Here are 13 crystals with the zinc-blende structure, each with its band gap and lattice parameter a. None of these numbers is measured. They come from PBEsol calculations that I ran in VASP.

| crystal | band gap (eV) | a (Å) |
|---|---|---|
| AgO | 0.00 | 4.9458 |
| KCl | 4.80 | 6.9636 |
| TiGe | 0.15 | 5.7587 |
| CsH | 2.69 | 6.8444 |
| ZnS | 2.09 | 5.3618 |
| AlN | 3.18 | 4.3773 |
| BeTe | 1.82 | 5.6122 |
| BeS | 2.91 | 4.8406 |
| GaGe | 0.00 | 5.7018 |
| TiB | 0.00 | 4.9002 |
| TiSi | 0.04 | 5.7179 |
| GaIn | 0.00 | 6.1701 |
| KI | 3.93 | 7.8633 |

The lattice parameter a tells me little about the band gap here. The two do not seem to be related in any clear way. Of all the crystals in the table, KI has the largest lattice parameter a, 7.8633 Å. The smallest lattice parameter a, 4.3773 Å, belongs to AlN. For BeS and TiB, the lattice parameters a of 4.8406 Å and 4.9002 Å are practically the same, while the band gaps of 2.91 eV and 0.00 eV differ clearly.